The table lists the distance to the site's neighbours and change in volume per atom of 16 point defects in crystals that contain magnesium. All values were calculated with PBE in the unnamed plane-wave code.

| crystal | crystal structure | defect | mean distance to neighbours (Å) | change in volume (%) |
|---|---|---|---|---|
| MgAl2O4 | Imma | Si-doped, cell of 28 atoms | 1.86 | 0.96 |
| MgRh2O4 | spinel | In-doped, cell of 56 atoms | 2.16 | 1.41 |
| Mg2AgPd | Cmmm | Cd-doped, +1.2% biaxial strain in the (110) plane, cell of 32 atoms | 3.10 | 0.39 |
| MgZnSiGeO6 | R3 | Ga-doped, cell of 40 atoms | 2.16 | 1.79 |
| PrMg2 | cubic Laves | 12.5% Ca | 3.69 | 0.41 |
| MgZn3Hg2S6 | Cm | Cd-doped, cell of 24 atoms | 2.53 | 2.19 |
| MgPd3 | Cu3Au type | 25% Ce | 2.87 | 3.69 |
| Li2MgMn3O8 | R-3m | Fe-doped, cell of 28 atoms | 1.91 | -0.47 |
| Mg4Te3S | P3m1 | As-doped, cell of 32 atoms | 2.61 | -1.48 |
| MgZn5O6 | P3m1 | F-doped, cell of 36 atoms | 2.22 | 1.81 |
| MgZn3Cd2O6 | C2 | 12.5% Sb | 2.14 | 0.96 |
| Mg3Zn5O8 | Cm | Ga-doped, cell of 32 atoms | 1.91 | 0.87 |
| MgGeP2 | Pna2_1 | Si-doped, cell of 32 atoms | 2.27 | -0.77 |
| Mg2ZnO3 | P-3m1 | F-doped, cell of 24 atoms | 2.27 | 3.54 |
| Mg4ZnO5 | I4/m | In-doped, cell of 40 atoms | 2.25 | 3.41 |
| MgRuSn4 | I4/mcm | Cd-doped, cell of 24 atoms | 3.03 | 0.78 |

- MgPd3 with 25% Ce has the largest change in volume per atom in the table, 3.69 %. As-doped Mg4Te3S has the smallest change in volume per atom, -1.48 %.
- In this table the distance to the site's neighbours and the change in volume per atom show no clear relation.
- Crystals that contain zinc: 7 entries, mean change in volume per atom 2.08 %. All others: mean change in volume per atom 0.55 %.
- The distance to the site's neighbours is almost equal for Si-doped MgGeP2 (2.27 Å) and In-doped Mg4ZnO5 (2.25 Å). The change in volume per atom is not: -0.77 % against 3.41 %.